Computed distance to the site's neighbours and maximum gap near the Fermi level for point defects in crystals that contain selenium

Table 1 lists the distance to the site's neighbours and maximum gap near the Fermi level of 9 point defects in crystals that contain selenium. I calculated all values with r2SCAN+D3(BJ) in VASP.

| crystal | crystal structure | defect | mean distance to neighbours (Å) | max. gap near the Fermi level (eV) |
|---|---|---|---|---|
| InSe | R3m | Br-doped, cell of 28 atoms | 2.84 | 0.72 |
| Hf2SeS3 | P3m1 | Lu-doped, cell of 24 atoms | 2.63 | 0.93 |
| PtSnSe2S2 | P2/m | Rh-doped, cell of 24 atoms | 2.46 | 0.65 |
| Sn2SeS3 | P3m1 | Cl-doped, cell of 36 atoms | 2.77 | 0.72 |
| GaSe | P-6m2 | W-doped, cell of 32 atoms | 2.44 | 0.21 |
| HfSe2 | CdI2 type | La-doped, cell of 27 atoms | 2.92 | 0.95 |
| SnSeS | P2_1/m | 12.5% Al | 2.52 | 1.00 |
| MoSe2 | P6_3/mmc | 12.5% In | 2.67 | 0.56 |
| WSeS | P-6m2 | Mo-doped, cell of 24 atoms | 2.42 | 0.77 |

I see no systematic connection between the maximum gap near the Fermi level and the distance to the site's neighbours in these data. At 1.00 eV, the maximum gap near the Fermi level of SnSeS with 12.5% Al is the largest in the table. The smallest maximum gap near the Fermi level, 0.21 eV, belongs to W-doped GaSe.